For 6 crystals that contain lithium, density, shear modulus and longitudinal speed of sound were computed at the r2SCAN level with VASP, as listed below.

```
crystal           density (g/cm³)  shear modulus (GPa)  longitudinal speed of sound (km/s)
Li4I3Br (Pm-3m)               4.0                15.71                                 3.3
Li2IBr (P4/mmm)               3.8                16.60                                 3.5
LiCl (rock salt)              2.1                24.08                                 5.7
Li6BiAs (P4/mmm)              4.1                28.63                                 4.2
LiH (rock salt)               0.8                47.38                                11.1
LiF (rock salt)               2.7                68.78                                 8.2
```

The shear modulus and the longitudinal speed of sound tend to increase together across the table. Counterexample: Li6BiAs, shear modulus 28.63 GPa, longitudinal speed of sound 4.2 km/s, against LiCl, shear modulus 24.08 GPa, longitudinal speed of sound 5.7 km/s. The shear modulus is higher for Li6BiAs, the longitudinal speed of sound lower.